For 15 crystals of space group Pm that contain selenium, we calculated the formation energy and band gap with PBE, using Quantum ESPRESSO 7.5, and gathered the results in the table.

| crystal | formation energy (eV/atom) | band gap (eV) |
|---|---|---|
| Cd4TeSe2S | -0.56 | 0.22 |
| Zn4Te2SeS | -0.55 | 0.37 |
| Zn7HgSe8 | -0.63 | 0.62 |
| Zn7HgSeS7 | -0.70 | 1.21 |
| TaSbSe5 | -0.27 | 0.00 |
| Mg4Te2SeS | -1.06 | 1.54 |
| Ga4TeSeS2 | -0.47 | 1.02 |
| CdNi3Ge4Se8 | -0.14 | 0.00 |
| ZnCd2HgTe2Se2 | -0.44 | 0.00 |
| Cu2Se3S | -0.08 | 0.00 |
| Zn4TeSe2S | -0.63 | 0.63 |
| Cu2SeS3 | -0.09 | 0.00 |
| Hg4Te2SeS | -0.13 | 0.00 |
| Hg4TeSe2S | -0.14 | 0.00 |
| Cd4Te2SeS | -0.52 | 0.32 |

Here formation energy and band gap pull in opposite directions. Where the formation energy is higher, the band gap is usually smaller. Not every crystal fits. Ga4TeSeS2 has a formation energy of -0.47 eV/atom and Cd4TeSe2S one of -0.56 eV/atom, so the formation energy of Ga4TeSeS2 is higher. Yet the band gap of Ga4TeSeS2 is larger: 1.02 eV against 0.22 eV. The series Zn4Te2SeS 0.37 eV, Cd4Te2SeS 0.32 eV, Hg4Te2SeS 0.00 eV changes just one element, moving down a group, and the band gap decreases at every step.